### Distance to the site's neighbours and change in volume per atom of point defects in crystals that contain antimony

Here we look at 12 point defects in crystals that contain antimony. Their distance to the site's neighbours and change in volume per atom were calculated with PET-OMat-S in UPET and are given in the table.

| crystal | crystal structure | defect | mean distance to neighbours (Å) | change in volume (%) |
|---|---|---|---|---|
| Ca3SbAs | Pmm2 | 8.33% La, −1% biaxial strain in the (001) plane | 3.332 | 0.351 |
| MnSbSe2I | C2/m | 25% Sn | 3.009 | -0.758 |
| Al3Ga2Sb4As | R3m | 16.7% Hg | 2.786 | 0.942 |
| GeSnSb2 | R3m | 6.25% Se | 2.775 | 0.448 |
| AlSb | wurtzite | Ge-doped, cell of 36 atoms | 2.731 | 0.287 |
| Al2SbAs | R3m | Mg-doped, cell of 28 atoms | 2.702 | 1.001 |
| LuNiSb | half-Heusler | Sc-doped, cell of 24 atoms | 2.668 | -0.772 |
| Al2GaSb2As | P3m1 | Sn-doped, cell of 24 atoms | 2.630 | 0.157 |
| CoSb3 | Im-3 | 12.5% Ru | 2.600 | 1.087 |
| IrSbS | Pmn2_1 | B-doped, cell of 24 atoms | 2.423 | -1.244 |
| In4SbP3 | P-43m | C-doped, cell of 32 atoms | 2.255 | -2.790 |
| CsSbP2O8 | P-3 | 4.17% N | 1.598 | 0.964 |

In this table the distance to the site's neighbours and the change in volume per atom are not related in any clear way.